## Computed volume per atom and elastic constant C11 across crystals that contain silicon

Runs with PET-OMat-S in UPET 0.3.1 give the volume per atom and elastic constant C11 of 8 crystals that contain silicon shown below.

| crystal | volume per atom (Å³) | C11 (GPa) |
|---|---|---|
| KNaSi7 (P3m1) | 19.987 | 52.92 |
| TiSi2C3 (P3m1) | 11.431 | 362.52 |
| Co2Ni2RuSi10 (R3m) | 13.446 | 205.96 |
| TiMoSiC (R3m) | 13.047 | 240.88 |
| Ni2Pd2SiGe (P-6m2) | 13.332 | 74.32 |
| Co2Pd2SiGe (P-6m2) | 13.222 | 92.79 |
| MnAl2ReSi2 (P-4m2) | 15.193 | 223.01 |
| MoSi2C3 (P6_3mc) | 11.234 | 351.33 |

The elastic constant C11 ranges from 52.92 GPa for KNaSi7 to 362.52 GPa for TiSi2C3. Across the table, volumes per atom and elastic constants C11 mostly move in opposite directions. Compare MnAl2ReSi2 with Ni2Pd2SiGe: the volume per atom of MnAl2ReSi2 is larger at 15.193 Å³ (against 13.332 Å³), but its elastic constant C11 of 223.01 GPa is higher than the 74.32 GPa of Ni2Pd2SiGe. The mean elastic constant C11 is 318.24 GPa for the 3 crystals that contain carbon and 129.80 GPa for all others. The crystals Co2Ni2RuSi10 and Ni2Pd2SiGe have nearly the same volume per atom, 13.446 Å³ and 13.332 Å³, but clearly different elastic constants C11, 205.96 GPa and 74.32 GPa.

Not every crystal here is known to be makeable. Calculations of this kind cannot settle that, and some of the structures exist only on paper.